**Table of densities of states near the Fermi level, crystals that contain gallium**

Set: 7 crystals that contain gallium. Quantities: densities of states near the Fermi level. Source: LDA calculations in VASP. Before these calculations, the geometries were relaxed with PBEsol. The mean atomic mass was not computed in these runs. It is set by the composition.

| crystal | structure | DOS within 0.2 eV of the Fermi level (states/eV per atom) | mean atomic mass (u) |
|---|---|---|---|
| AlGaAsN | P3m1 | 0.15 | 46.41 |
| Al2GaAs3 | Immm | 0.48 | 58.08 |
| GaAu6Sb | Pmm2 | 0.32 | 171.66 |
| GaSnSbS4 | I-4m2 | 0.25 | 62.63 |
| Ga2CO | R-3m | 0.14 | 41.86 |
| ZrGa | Pnma | 0.57 | 80.47 |
| LaGaAu | P6_3/mmc | 0.73 | 135.20 |

The density of states near the Fermi level spans from 0.14 states/eV per atom for Ga2CO to 0.73 states/eV per atom for LaGaAu. A higher density of states near the Fermi level usually goes with a higher mean atomic mass in this table. Not all pairs follow the trend. ZrGa has a higher density of states near the Fermi level than GaAu6Sb (0.57 states/eV per atom vs. 0.32 states/eV per atom). Its mean atomic mass is lower, though: 80.47 u vs. 171.66 u.